## A comparison of formation energy and shear modulus across crystals that contain tin

For this report I calculated the formation energy and shear modulus of 11 crystals that contain tin, using PBEsol in VASP, and the results are gathered in the table below.

| crystal | structure | formation energy (eV/atom) | shear modulus (GPa) |
|---|---|---|---|
| Sr3SnTe4 | Pm-3m | −1.34 | 21 |
| Ge3SnTe4 | R-3m | −0.13 | 39 |
| LiInPtSn | F-43m | −0.47 | 22 |
| Si2Ge3Sn | Imm2 | 0.04 | 47 |
| MgScGaSnN4 | Pm | −0.77 | 57 |
| Li2CuSn | F-43m | −0.35 | 37 |
| NaSn3 | Cu3Au type | −0.15 | 13 |
| Mg4TiSnO8 | P2/m | −2.64 | 90 |
| Be2SiSnP4 | I-4 | −0.29 | 59 |
| Sr6SnPbO2 | Fm-3m | −1.56 | 38 |
| Al3Ni4Sn | Im-3m | −0.50 | 67 |

Looking at the shear modulus, the two ends of the range are Mg4TiSnO8 at 90 GPa and NaSn3 at 13 GPa. The shear modulus and the formation energy do not appear to be related in any obvious way here.

These results do not show whether all of the crystals can be made in practice, and some of them have only been proposed on paper.